## Calculated ionisation energy, minimum direct gap and surface energy of films with (001) faces that contain phosphorus

Using VASP 6.6.1 with PBEsol, we obtained the ionisation energy, minimum direct gap and surface energy of 7 films with (001) faces that contain phosphorus, listed below.

```
crystal,crystal structure,film,ionisation energy (eV),minimum direct gap (eV),surface energy (J/m²)
RuP4(001),P-1,18.6 Å,5.1,0.4,1.7
AlSiP3(001),Pnma,9.1 Å,5.2,0.5,0.8
Pb2P2S7(001),C2,21.8 Å,5.8,2.0,0.1
Ba5P4(001),Pnma,8.4 Å,2.2,0.9,0.4
ZnP2(001),P4_32_12,13.8 Å,5.0,1.7,0.6
Na3AlP2(001),Ibam,9.0 Å,4.0,1.3,0.6
NiP2(001),Pa-3,5.4 Å,5.0,0.4,1.1
```

As a general tendency, the surface energy is lower in crystals whose minimum direct gap is larger. An exception appears for ZnP2(001) and Ba5P4(001), where ZnP2(001) has the larger minimum direct gap (1.7 eV against 0.9 eV) but a higher surface energy (0.6 J/m² against 0.4 J/m²).